Crystals of three elements, calculated mean nearest-neighbour distance and density

This memo covers 14 crystals of three elements. Their mean nearest-neighbour distance and density were calculated with UPET 0.3.1 using PET-OMat-S+D3(BJ), and the results are tabulated below. Unlike the other columns, the mean atomic mass is fixed by the formula and not calculated.

\begin{tabular}{lrrr}
\hline
crystal & mean nearest-neighbour distance (Å) & density (g/cm³) & mean atomic mass (u) \\
\hline
Pb4Te3Se (P-43m) & 3.0257 & 5.9 & 161 \\
SrMgSe2 (R-3m) & 2.8524 & 4.5 & 67 \\
Al3InSb4 (Amm2) & 2.6829 & 4.6 & 85 \\
ZrHfSe4 (P-3m1) & 2.6777 & 6.7 & 98 \\
In2SeS (P-6m2) & 2.5991 & 5.1 & 85 \\
In3AsP2 (Cm) & 2.5662 & 5.0 & 80 \\
AlIn3As4 (Pm) & 2.5503 & 5.2 & 84 \\
AlIn3P4 (Cm) & 2.4526 & 4.3 & 62 \\
AlIn5N6 (P2/m) & 2.2367 & 7.9 & 57 \\
LaTaO4 (R-3m) & 2.1333 & 8.6 & 64 \\
LiZnN (half-Heusler) & 2.1011 & 5.0 & 29 \\
ZnGeN2 (Pna2\_1) & 1.9067 & 6.0 & 42 \\
Si4GeC5 (I-4m2) & 1.8924 & 3.8 & 25 \\
CaSi2O5 (C2/c) & 1.7401 & 3.6 & 22 \\
\hline
\end{tabular}

A higher mean atomic mass tends to go with a larger mean nearest-neighbour distance, although not in every case. In2SeS and SrMgSe2 are an exception: the mean atomic mass of In2SeS is higher (85 u against 67 u), but its mean nearest-neighbour distance of 2.5991 Å is smaller than that of SrMgSe2 (2.8524 Å).